The density and volume per atom listed here for 10 crystals of space group P6_3/mcm are calculated values (PBE, VASP). Unlike the other columns, the mean atomic mass is fixed by the formula alone.

| crystal | density (g/cm³) | mean atomic mass (u) | volume per atom (Å³) |
|---|---|---|---|
| PrRh3H | 7.969 | 90.13 | 18.8 |
| Mg3Sn3N | 4.484 | 63.29 | 23.4 |
| Zr3H | 6.381 | 68.67 | 17.9 |
| Tb3InOs | 7.594 | 156.37 | 34.2 |
| TiTl2Te3 | 7.120 | 139.90 | 32.6 |
| AlH7 | 0.621 | 4.25 | 11.4 |
| CoH3 | 2.064 | 15.49 | 12.5 |
| TiBr3 | 3.764 | 71.89 | 31.7 |
| Ti5Si3 | 4.333 | 40.45 | 15.5 |
| Al3N | 2.944 | 23.74 | 13.4 |

- A higher mean atomic mass generally goes with a larger volume per atom here, though not in every case.
- Not every pair fits. Although the mean atomic mass of PrRh3H is higher than that of Mg3Sn3N (90.13 u, 63.29 u), its volume per atom, 18.8 Å³, is smaller than the 23.4 Å³ of Mg3Sn3N.
- If the table is split, the 4 crystals that contain hydrogen come to a mean volume per atom of 15.2 Å³, the rest to 25.1 Å³.